Computed Fermi velocity and density of states near the Fermi level of crystals of three elements

This file holds Fermi velocity and density of states near the Fermi level for 10 crystals of three elements. The values come from LDA calculations run in Elk. The crystal structures were relaxed with PBE before these calculations. The column for mean atomic mass is taken from the formula. No calculation was needed for it.

```
crystal	mean atomic mass (u)	mean Fermi velocity (×10⁵ m/s)	DOS within 0.2 eV of the Fermi level (states/eV per atom)
TaVC2 (P4/mmm)	64	5.090	0.52
TaNbC2 (P4/mmm)	74	8.436	0.34
TaMoC2 (P-3m1)	75	3.820	0.58
YTaS2 (R-3m)	83	3.809	0.88
GaSbAs2 (P-4m2)	85	5.175	0.48
HfTaC2 (P-3m1)	96	5.794	0.30
Cd2CuAg (P4/mmm)	99	11.882	0.28
W2SiC (P4/mmm)	102	4.984	0.60
LuTaS2 (R-3m)	105	4.598	0.74
NbW2Mo (Imm2)	139	7.519	0.43
```

The highest Fermi velocity belongs to Cd2CuAg (11.882 ×10⁵ m/s). The lowest Fermi velocity belongs to YTaS2 (3.809 ×10⁵ m/s). Crystals with a higher Fermi velocity mostly have a lower density of states near the Fermi level. There are exceptions. One exception is TaNbC2. It has a higher Fermi velocity than HfTaC2 (8.436 ×10⁵ m/s against 5.794 ×10⁵ m/s), but its density of states near the Fermi level is higher (0.34 states/eV per atom against 0.30 states/eV per atom).